For 9 crystals of space group P4/mmm that contain iodine I calculated the band gaps with HSE06@PBE in GPAW. The results are in the table that follows. Structural relaxation was done separately, with PBEsol, before the calculations reported here. Mean atomic masses are taken from the formulas, not from the calculations.

```
crystal,band gap (eV),mean atomic mass (u)
Rb3I2Br,4.38,98.4
CsRbSr2I6,4.40,115.5
Na3I2Br,2.97,67.1
CsKI2,4.70,106.5
K3I2Br,4.20,75.2
Cs3I2Br,4.88,122.1
BaNa4S2I2,2.99,60.8
SrLi4Se2I2,3.09,58.6
CsKICl,4.94,83.6
```

I see a tendency for the mean atomic mass to follow the band gap: where the band gap is larger, the mean atomic mass is mostly higher too. An example against the trend: CsKICl has a larger band gap than CsRbSr2I6, 4.94 eV compared with 4.40 eV, and still a lower mean atomic mass, 83.6 u compared with 115.5 u. These calculations do not show whether all of these crystals can be made. Some of them exist only on paper.